Listed here are 13 point defects in crystals that contain indium, each with its change in volume per atom and distance to the site's neighbours as calculated in the unnamed plane-wave code at the PBE level.

```json
[
  {"crystal": "InN", "crystal structure": "wurtzite", "defect": "25% Pb", "change in volume (%)": 6.0, "mean distance to neighbours (Å)": 2.313},
  {"crystal": "Sc4AlInN6", "crystal structure": "C2/m", "defect": "8.33% O", "change in volume (%)": 0.0, "mean distance to neighbours (Å)": 2.295},
  {"crystal": "MnIn2FeO6", "crystal structure": "P-6m2", "defect": "12.5% Sn", "change in volume (%)": 0.1, "mean distance to neighbours (Å)": 2.130},
  {"crystal": "In6SbAs2P3", "crystal structure": "P31m", "defect": "5.56% Pb", "change in volume (%)": 1.2, "mean distance to neighbours (Å)": 2.793},
  {"crystal": "Ga4In3As2P5", "crystal structure": "Cm", "defect": "Se-doped, cell of 28 atoms", "change in volume (%)": 1.5, "mean distance to neighbours (Å)": 2.639},
  {"crystal": "Al2In2AsP3", "crystal structure": "Pmm2", "defect": "Zn-doped, cell of 32 atoms", "change in volume (%)": -0.1, "mean distance to neighbours (Å)": 2.420},
  {"crystal": "GaInSbP", "crystal structure": "P3m1", "defect": "As-doped, +2% biaxial strain in the (0001) plane, cell of 36 atoms", "change in volume (%)": 0.2, "mean distance to neighbours (Å)": 2.670},
  {"crystal": "Ga3In2Sb5", "crystal structure": "R3m", "defect": "Mg-doped, cell of 30 atoms", "change in volume (%)": -0.6, "mean distance to neighbours (Å)": 2.781},
  {"crystal": "In6SbAs5", "crystal structure": "Pm", "defect": "Se-doped, cell of 24 atoms", "change in volume (%)": 1.6, "mean distance to neighbours (Å)": 2.804},
  {"crystal": "Ga3InSb2As2", "crystal structure": "P3m1", "defect": "Mg-doped, +1.6% biaxial strain in the (0001) plane, cell of 32 atoms", "change in volume (%)": 0.5, "mean distance to neighbours (Å)": 2.700},
  {"crystal": "Al3In", "crystal structure": "R-3m", "defect": "Sn-doped, −1.5% biaxial strain in the (111) plane, cell of 36 atoms", "change in volume (%)": 0.1, "mean distance to neighbours (Å)": 3.022},
  {"crystal": "AlGa4In3P8", "crystal structure": "Pm", "defect": "Zn-doped, cell of 32 atoms", "change in volume (%)": -0.2, "mean distance to neighbours (Å)": 2.397},
  {"crystal": "YInN2", "crystal structure": "Imm2", "defect": "Cd-doped, cell of 32 atoms", "change in volume (%)": -0.3, "mean distance to neighbours (Å)": 2.474}
]
```

The change in volume per atom ranges from −0.6 % for Mg-doped Ga3In2Sb5 up to 6.0 % for InN with 25% Pb. In this table the change in volume per atom and the distance to the site's neighbours show no clear relation to each other.